Calculated volume per atom, formation energy and density for crystals of four elements

Listed here are 12 crystals of four elements and their volume per atom, formation energy and density, each value calculated by VASP 6.6.1 with PBEsol.

```
crystal              volume per atom (Å³)  formation energy (eV/atom)  density (g/cm³)
NaBiTeSe (P3m1)                     34.63                       -0.40              5.3
Pb6Te3SeS2 (Cm)                     29.85                       -0.44              8.2
ZnAlGaSe4 (I-4)                     23.57                       -0.70              4.8
Al6GaInAs8 (P1)                     23.49                       -0.38              4.2
SrSe2C2N2 (C2/c)                    20.13                       -0.30              3.5
TiWPS (P-6m2)                       15.29                       -0.60              8.0
Ni2Cu3AgSn2 (R3m)                   14.11                        0.02              9.6
ScV2IN2 (P-6m2)                     13.60                       -0.90              6.1
Ti3Ta3Al2C4 (P-3m1)                 12.74                       -0.78              8.6
TaFePb2O6 (Fm-3m)                   12.69                       -1.81              9.8
Sc2AlGaN4 (I4/mmm)                  10.20                       -1.34              4.9
Al3W2MoO12 (C2/m)                    9.98                       -2.55              6.8
```

Of all entries, Ni2Cu3AgSn2 has the highest formation energy, 0.02 eV/atom, and Al3W2MoO12 the lowest formation energy, -2.55 eV/atom. Crystals with a larger volume per atom mostly have a higher formation energy, with some exceptions. Compare Pb6Te3SeS2 and Ni2Cu3AgSn2. Pb6Te3SeS2 has a larger volume per atom (29.85 Å³ vs 14.11 Å³), but its formation energy is lower: -0.44 eV/atom vs 0.02 eV/atom.